The table below lists the minimum direct gaps I have calculated so far for 7 crystals that contain silicon, using GLLB-SC in GPAW 26.7.0. For the structures I used geometries previously relaxed with PBEsol. The mean atomic mass column is taken from the formulas and not from any of the runs.

```
crystal    structure  mean atomic mass (u)  minimum direct gap (eV)
SiSe2          I-42d                    62                    3.916
HfSi4GeN8        I-4                    34                    4.186
SiGe3O8         Immm                    31                    4.344
SiO2        fluorite                    20                    4.636
ZrSi5N8          I-4                    25                    5.522
Si3GeO8         P321                    24                    7.962
MgSiO3          C2/m                    20                    8.365
```

As far as I can see, the minimum direct gap tends to run against the mean atomic mass: where the mean atomic mass is higher, the minimum direct gap is usually smaller. The trend fails for Si3GeO8 and SiO2. Si3GeO8 leads in mean atomic mass, 24 u to 20 u, and yet its minimum direct gap of 7.962 eV is larger than the 4.636 eV of SiO2. I split the table: the mean minimum direct gap is 6.327 eV for the 4 crystals that contain oxygen and 4.541 eV for the remaining ones. Of the crystals in the table, MgSiO3 has the largest minimum direct gap (8.365 eV) and SiSe2 the smallest minimum direct gap (3.916 eV).